For 8 crystals of space group P2 that contain silicon, band gap, lattice parameter b and lattice parameter a were calculated with LDA, using CP2K.

```
crystal      band gap (eV)   b (Å)   a (Å)
ZrSiO4                4.45  5.7284  5.5053
Zr2TiSi3O12           4.18  5.6643  5.4783
GaSiGeO6              0.00  5.9010  5.2109
Si4GeSn3              0.00  5.8183  5.7832
ZrMoSi4               0.00  6.5596  4.7453
SiGeCO6               4.92  5.3042  4.7805
FeSiGeO6              0.42  5.9437  5.0026
AlSiGeO6              0.00  5.8678  5.1415
```

Where the band gap is larger, the lattice parameter b is usually smaller. Compare FeSiGeO6 and Si4GeSn3: the band gap is larger for FeSiGeO6 (0.42 eV, against 0.00 eV), but the lattice parameter b is larger (5.9437 Å, against 5.8183 Å).

Measured band gaps are usually larger than those calculated with LDA.